Density of states near the Fermi level and change in volume per atom of point defects in crystals that contain hafnium

The table below lists the density of states near the Fermi level and change in volume per atom of 16 point defects in crystals that contain hafnium, all calculated with r2SCAN in VASP 6.6.1.

| crystal | crystal structure | defect | DOS within 0.4 eV of the Fermi level (states/eV per atom) | change in volume (%) |
|---|---|---|---|---|
| HfV2 | cubic Laves | Ta-doped, cell of 24 atoms | 2.0 | -0.865 |
| Hf3Si2 | P4/mbm | 16.7% Zr | 0.6 | 0.770 |
| HfMo2 | cubic Laves | 12.5% Sc | 0.6 | -0.018 |
| HfAl2 | cubic Laves | 25% Au | 0.6 | 0.651 |
| Hf2Ag | I4/mmm | 10% Sc | 0.5 | 0.207 |
| HfTi5N6 | C2/m | Bi-doped, cell of 36 atoms | 0.4 | 3.983 |
| Hf4N3 | I4/mmm | 25% Bi | 0.4 | 12.153 |
| Zr3Hf3Pd2Si8 | Pm | 12.5% Al | 0.4 | 0.740 |
| Hf2GaSb3 | P-4m2 | 25% W | 0.3 | -3.322 |
| Hf2SnC | P6_3/mmc | 12.5% N | 0.3 | -0.620 |
| ZrHf4TiN6 | Cm | 12.5% Nb | 0.3 | -0.579 |
| Zr3HfN4 | Pmmm | 8.33% Bi | 0.3 | 2.403 |
| HfTi3C2N2 | Pmmm | 25% O | 0.3 | 0.522 |
| Hf2CN | P2/m | S-doped, cell of 24 atoms | 0.2 | 3.844 |
| Ba2HfRuO6 | P4/mmm | 8.33% F | 0.2 | 1.480 |
| HfWN2 | P-6 | 11.1% Mo | 0.1 | -0.059 |

For the crystals at hand, the change in volume per atom does not follow the density of states near the Fermi level in any recognisable way.